Results for crystals that contain lead: formation energy, volume per atom and density

This section reports formation energy, volume per atom and density of 11 crystals that contain lead, computed with PET-OMAD-S in UPET 0.3.1. Mean atomic masses in the table are derived from the formulae, not from the calculations.

| crystal | formation energy (eV/atom) | mean atomic mass (u) | volume per atom (Å³) | density (g/cm³) |
|---|---|---|---|---|
| GePbBi2Te5 (P1) | -0.17 | 148.42 | 32.933 | 7.484 |
| HfGe2Pb (P-4m2) | 0.41 | 132.74 | 29.838 | 7.387 |
| MgPbAs2 (P3m1) | -0.06 | 95.34 | 28.911 | 5.476 |
| GePbTeSe (R3m) | -0.29 | 121.60 | 27.253 | 7.409 |
| SnPb2C (P-4m2) | 0.93 | 136.28 | 26.148 | 8.655 |
| MgPb (R-3m) | -0.07 | 115.75 | 25.491 | 7.540 |
| IrPb (P6/mmm) | 0.35 | 199.71 | 21.121 | 15.701 |
| Au4SiPbP4 (Amm2) | -0.02 | 114.71 | 19.795 | 9.622 |
| Ti4HgPbC2 (P-6m2) | -0.68 | 77.91 | 14.778 | 8.755 |
| MgPbC2N4 (C2/m) | -0.27 | 38.94 | 13.652 | 4.737 |
| CdPb2H6 (I4/mmm) | 0.40 | 59.21 | 12.242 | 8.031 |

In this table the volume per atom is largest for GePbBi2Te5 and smallest for CdPb2H6, with values of 32.933 Å³ and 12.242 Å³. There is a tendency for the volume per atom to be larger in crystals whose mean atomic mass is higher, with some exceptions. A counterexample is IrPb against MgPbAs2: its mean atomic mass is higher (199.71 u against 95.34 u), but its volume per atom of 21.121 Å³ is smaller than the 28.911 Å³ of MgPbAs2.